# Table of surface energy, band gap and ionisation energy: films with (110) faces

This table holds the surface energy, band gap and ionisation energy of 11 films with (110) faces. All values were computed in GPAW at the r2SCAN level.

| crystal | crystal structure | film | surface energy (J/m²) | band gap (eV) | ionisation energy (eV) |
|---|---|---|---|---|---|
| YN(110) | rock salt | 10.3 Å | 2.339 | 0.94 | 2.9 |
| SnTe(110) | rock salt | 4.5 Å | 0.171 | 1.01 | 4.8 |
| InAs(110) | zinc blende | 6.6 Å | 0.617 | 0.72 | 5.1 |
| InCuSe2(110) | I-42d | 8.1 Å | 0.416 | 0.89 | 5.2 |
| GaCuSe2(110) | I-42d | 5.9 Å | 0.409 | 0.90 | 5.5 |
| InAgSe2(110) | I-42d | 8.6 Å | 0.349 | 1.42 | 5.9 |
| AlP(110) | zinc blende | 11.6 Å | 1.035 | 1.63 | 6.0 |
| HfO2(110) | I4_1/amd | 7.0 Å | 2.028 | 3.97 | 6.2 |
| CaBrCl(110) | P2/m | 7.1 Å | 0.298 | 5.23 | 7.3 |
| SiO2(110) | rutile | 14.8 Å | 1.398 | 4.84 | 8.2 |
| Rb2SiF6(110) | Fm-3m | 11.9 Å | 0.203 | 7.68 | 8.5 |

Sorted by surface energy, the crystals show no clear pattern in their band gaps. The highest surface energy in the set belongs to YN(110) at 2.339 J/m², the lowest to SnTe(110) at 0.171 J/m².